For 11 point defects in crystals that contain lead, the table gives the change in volume per atom and distance to the site's neighbours. The calculations used PBEsol as implemented in VASP 6.6.1.

```
crystal      crystal structure                                              defect  change in volume (%)  mean distance to neighbours (Å)
GePb4C3                  P-4m2                                             16.7% B                -0.021                            2.328
Ni3Pb2S2                  R-3m                                               25% P                -1.340                            2.180
Au2Pb              cubic Laves                          Bi-doped, cell of 24 atoms                -0.044                            3.326
Cs2PbO3                   Cmcm                                             16.7% N                 1.393                            2.126
PbTe                 rock salt                                            12.5% Sb                -0.986                            3.140
ZrTaPb2O6               P4/mmm                                             16.7% N                -0.228                            2.072
Sn4PbSe5                I4/mmm                                              25% Ga                -3.712                            2.924
Pb2SeS                  P4/mmm  12.5% Br, +0.75% biaxial strain in the (001) plane                 0.613                            3.195
NbCoPb            half-Heusler                          Zr-doped, cell of 24 atoms                 1.107                            2.650
Pb5Te4Se                I4/mmm                                              20% Sb                -1.903                            3.125
CdPb3Te2Se2                R3m                                              25% Sb                 0.847                            3.109
```

The change in volume per atom shows no clear trend with the distance to the site's neighbours. The change in volume per atom is largest for Cs2PbO3 with 16.7% N and smallest for Sn4PbSe5 with 25% Ga.